**Point defects in crystals that contain arsenic, with calculated maximum shift of a host atom, outward shift of the neighbours and maximum gap near the Fermi level**

The table listed the maximum shift of a host atom, outward shift of the neighbours and maximum gap near the Fermi level of 8 point defects in crystals that contain arsenic, calculated with PBE in VASP.

| crystal | crystal structure | defect | max. shift of a host atom (Å) | mean outward shift of neighbours (Å) | max. gap near the Fermi level (eV) |
|---|---|---|---|---|---|
| Ga6AsP5 | Pmm2 | As-on-P antisite (site 3 of 3), cell of 24 atoms | 0.071 | 0.064 | 1.2 |
| KMgAs | P4/nmm | K vacancy, cell of 23 atoms | 0.166 | -0.013 | 1.2 |
| Al2AsP | P-4m2 | P vacancy, cell of 31 atoms | 0.215 | -0.182 | 1.0 |
| Ga2AsP | P-4m2 | P-on-As antisite, cell of 32 atoms | 0.068 | -0.068 | 0.8 |
| Sb2As2Te3Se3 | – | As-on-Se antisite (next to 1 Sb), sheet, cell of 30 atoms | 0.229 | 0.007 | 0.7 |
| In3AsP2 | Imm2 | As vacancy, cell of 29 atoms | 0.512 | -0.234 | 0.6 |
| AlGa2As3 | Cm | Ga vacancy (site 1 of 2), −1.6% biaxial strain in the (10-10) plane, cell of 23 atoms | 0.304 | -0.202 | 0.5 |
| Al2In3As5 | Cm | As vacancy (site 1 of 5), cell of 29 atoms | 0.518 | -0.271 | 0.4 |

The maximum shift of a host atom ranged from 0.068 Å for the P-on-As antisite in Ga2AsP to 0.518 Å for the As vacancy in Al2In3As5. The crystals with the larger maximum shift of a host atom generally had the smaller maximum gap near the Fermi level.

The tendency did not hold for the K vacancy in KMgAs and the P-on-As antisite in Ga2AsP. With a larger maximum shift of a host atom (0.166 Å against 0.068 Å), the K vacancy in KMgAs nevertheless had the larger maximum gap near the Fermi level of the two (1.2 eV against 0.8 eV). Divided into the 3 crystals that contain gallium and the remaining ones, the table gave mean values of maximum shift of a host atom of 0.148 Å and 0.328 Å.